### Calculated Young's modulus, transverse speed of sound, elastic constant C33 and elastic constant C44 of crystals that contain gallium

Here we collect calculated Young's modulus, transverse speed of sound, elastic constant C33 and elastic constant C44 for 18 crystals that contain gallium. The calculations used PBEsol and were run in the unnamed plane-wave code.

```
crystal       structure  Young's modulus (GPa)  transverse speed of sound (km/s)  C33 (GPa)  C44 (GPa)
Ga2CdSe4            I-4                  51.50                              1.95      53.90      30.15
Ga2CdS4             I-4                  57.36                              2.36      58.15      33.83
AgGaS2            I-42d                  59.65                              2.14      85.58      26.97
AlGaS5              I-4                  64.28                              3.04     124.85      20.38
Ga2CdO4             I-4                  71.65                              2.25      78.61      40.81
GaInS3              R32                  75.84                              2.45     130.99      21.18
Al2Ga4Sb3As3       P3m1                  85.66                              2.61     118.92      30.61
Ga7Sb3As4           R3m                  87.08                              2.53     121.58      32.01
Ga2GeS            I-42d                  87.58                              2.74      95.79      44.45
Y2GaN3             P3m1                  93.45                              2.58     130.27      48.17
Sc2AlGa          P4/mmm                 100.06                              3.03      97.72      84.65
Ga4In3P7            R3m                 104.66                              3.04     152.96      36.60
LuGaIn2O6         P-6m2                 151.14                              2.75     242.84      64.21
YGa2InO6          P-3m1                 196.49                              3.49     259.77      98.49
YGaO3            P6_3cm                 199.31                              3.69     305.88     102.30
Hf2GaC             R-3m                 239.49                              2.91     251.60      90.30
GaNi5P           P4/mmm                 258.30                              3.45     324.01     111.17
Ga3AlN4            R-3m                 404.82                              5.00     554.11     141.50
```

The Young's modulus and the elastic constant C33 tend to go together in this table: a higher Young's modulus usually comes with a higher elastic constant C33. Compare Sc2AlGa with GaInS3. Although Sc2AlGa has the higher Young's modulus (100.06 GPa versus 75.84 GPa), its elastic constant C33 of 97.72 GPa is lower than the 130.99 GPa of GaInS3. Another exception is found for Ga2GeS and AlGaS5. With 87.58 GPa, Ga2GeS has a higher Young's modulus than AlGaS5 with 64.28 GPa, while the elastic constant C33 of Ga2GeS (95.79 GPa) is lower than that of AlGaS5 (124.85 GPa). The series Ga2CdO4 78.61 GPa, Ga2CdS4 58.15 GPa, Ga2CdSe4 53.90 GPa replaces one element by the next one down its group each time. The elastic constant C33 goes down at each step. If we separate out the 3 crystals that contain cadmium, their mean elastic constant C33 comes to 63.55 GPa, against 199.79 GPa for the rest.